## Calculated density of states near the Fermi level and mean nearest-neighbour distance of films with (110) faces

The following table contains the density of states near the Fermi level and mean nearest-neighbour distance of 9 films with (110) faces. None of the values are measured. They were obtained from calculations with PBEsol in Quantum ESPRESSO 7.5.

```
crystal        crystal structure                    film  DOS within 0.2 eV of the Fermi level (states/eV per atom)  mean nearest-neighbour distance (Å)
Ga3In2N5(110)                  –  8 Å, In at the surface                                                      0.141                                 2.08
CoRuSi2(110)              P4/mmm                   6.1 Å                                                      0.399                                 2.37
PtRu2(110)                  C2/m                   5.2 Å                                                      1.366                                 2.51
Mo(110)                      bcc                  11.1 Å                                                      0.819                                 2.64
Ni3Sn4(110)                 C2/m                  11.4 Å                                                      0.602                                 2.53
VNi2(110)                   Immm                  10.2 Å                                                      0.919                                 2.43
MnNi2Sn(110)             Heusler                   4.2 Å                                                      0.721                                 2.48
Fe2Ni(110)                  Cmme                   3.5 Å                                                      1.035                                 2.29
Au(110)                      bcc                   9.2 Å                                                      0.310                                 2.81
```

Of all the entries, Ga3In2N5(110) shows the lowest density of states near the Fermi level and PtRu2(110) the highest, with values of 0.141 states/eV per atom and 1.366 states/eV per atom respectively. No clear connection between the mean nearest-neighbour distance and the density of states near the Fermi level can be seen among these crystals. Little separates PtRu2(110) and Ni3Sn4(110) in mean nearest-neighbour distance (2.51 Å and 2.53 Å), but their density of states near the Fermi level clearly differs, at 1.366 states/eV per atom and 0.602 states/eV per atom respectively.